## Density of states near the Fermi level and lattice parameter c of crystals of space group P6/mmm that contain zinc

We used SIESTA with PBE to calculate the density of states near the Fermi level and lattice parameter c of 6 crystals of space group P6/mmm that contain zinc, and the table summarizes what came out. The mean atomic mass listed in the table is taken from the formula rather than from the calculations.

| crystal | mean atomic mass (u) | DOS within 0.2 eV of the Fermi level (states/eV per atom) | c (Å) |
|---|---|---|---|
| YZn5 | 69.3 | 0.3 | 4.19 |
| CaZn5 | 61.2 | 0.3 | 4.15 |
| SrZn5 | 69.1 | 0.4 | 4.18 |
| LaZn5 | 77.6 | 0.4 | 4.21 |
| LaZn3Si2 | 65.2 | 0.5 | 4.05 |
| CaZn2 | 56.9 | 0.6 | 3.69 |

The lattice parameter c and the mean atomic mass broadly rise together: a larger lattice parameter c usually comes with a higher mean atomic mass. CaZn5 and LaZn3Si2 go against this tendency: with a lattice parameter c of 4.15 Å, CaZn5 exceeds LaZn3Si2 (4.05 Å) in this respect, yet its mean atomic mass, 61.2 u, is lower than that of LaZn3Si2, 65.2 u. At one end of the range sits LaZn5, whose lattice parameter c is 4.21 Å, and at the other end sits CaZn2, with 3.69 Å.